**Values of volume per atom and formation energy in crystals of space group Pm-3m**

For 7 crystals of space group Pm-3m, the volume per atom and formation energy given below were calculated with SCAN using VASP 6.6.1.

| crystal | volume per atom (Å³) | formation energy (eV/atom) |
|---|---|---|
| Lu3TlC | 21.050 | -0.7066 |
| Ca3SnO | 22.373 | -1.8109 |
| Ti3VN4 | 9.437 | -1.8172 |
| Sc3GaC | 17.873 | -0.7993 |
| Sc3CdC | 18.693 | -0.6279 |
| Ca3SnSe | 32.333 | -1.0655 |
| Mg3ZnN | 15.156 | -0.4407 |

The volume per atom does not follow the formation energy in any evident manner here. Mg3ZnN shows the highest formation energy in the table (-0.4407 eV/atom), while Ti3VN4 shows the lowest formation energy (-1.8172 eV/atom).